This table covers 9 crystals of space group P2/m that contain nitrogen and gives lattice parameter b, density and density of states near the Fermi level for each. The values come from r2SCAN calculations run in VASP.

| crystal | b (Å) | density (g/cm³) | DOS within 0.2 eV of the Fermi level (states/eV per atom) |
|---|---|---|---|
| ZrHfTiRuN4 | 3.209 | 9.156 | 0.6 |
| SrCaN | 3.720 | 2.907 | 0.3 |
| Zr2HfTiN4 | 3.177 | 8.511 | 0.4 |
| ZrMo3N4 | 2.928 | 8.572 | 0.4 |
| Zn2PbN2 | 3.333 | 8.157 | 0.2 |
| Zr2TiMoN4 | 3.161 | 7.262 | 0.3 |
| Ta2W2CN | 3.066 | 16.108 | 0.4 |
| HfNb2VN4 | 3.105 | 9.220 | 0.6 |
| WMoN | 2.877 | 13.481 | 0.5 |

The lattice parameter b of SrCaN is the largest here, at 3.720 Å. That of WMoN is the smallest, at 2.877 Å. Density and lattice parameter b run in opposite directions, as a rule. A higher density mostly comes with a smaller lattice parameter b. Compare ZrHfTiRuN4 with Zr2TiMoN4. The density is 9.156 g/cm³ for ZrHfTiRuN4 and 7.262 g/cm³ for Zr2TiMoN4. The lattice parameter b is 3.209 Å and 3.161 Å. So ZrHfTiRuN4 has the higher density and yet the larger lattice parameter b. The crystals that contain molybdenum, 3 of them, have a mean lattice parameter b of 2.989 Å. For those that do not, it is 3.268 Å.